### Work function, surface energy and band gap for films that contain gallium

VASP calculations with PBE gave the work function, surface energy and band gap of the 15 films that contain gallium tabulated below.

```
crystal          crystal structure    film  work function (eV)  surface energy (J/m²)  band gap (eV)
TaNbGa6(010)                  C2/m   5.7 Å                4.34                  1.460          0.000
GaInN2(11-20)                 R-3m   6.3 Å                4.66                  1.134          0.000
GaInP2(11-20)                 R-3m   3.8 Å                4.78                  0.373          0.000
GaRu3(0001)               P6_3/mmc   4.4 Å                4.81                  1.620          0.000
GaNi2As(010)                Pmc2_1  11.6 Å                4.54                  1.242          0.000
SrZrGa2Ag2(100)               Imm2   4.3 Å                3.33                  0.828          0.000
GaInBi2(11-20)                R-3m   4.3 Å                4.27                  0.284          0.000
TiGa6W(010)                   C2/m   3.8 Å                4.02                  1.309          0.000
CaGa2C2(110)                  P2/m  10.2 Å                3.34                 -0.073          0.000
Al2Ga(001)                    C2/m   9.4 Å                3.99                  0.649          0.000
LiGaAg2(110)               Heusler   4.5 Å                3.76                  0.683          0.000
Ga3As2N(100)                 I-4m2   5.7 Å                4.59                  0.594          0.000
NaLiGaH2(110)                 I4mm   8.5 Å                2.20                  0.202          0.000
GaSe(10-10)              NiAs type  16.3 Å                4.84                  0.267          0.000
AlGa(10-10)                   R-3m   5.0 Å                4.19                  0.551          0.000
```

The surface energy ranges from -0.073 J/m² for CaGa2C2(110) to 1.620 J/m² for GaRu3(0001). Knowing the surface energy says little here about the work function.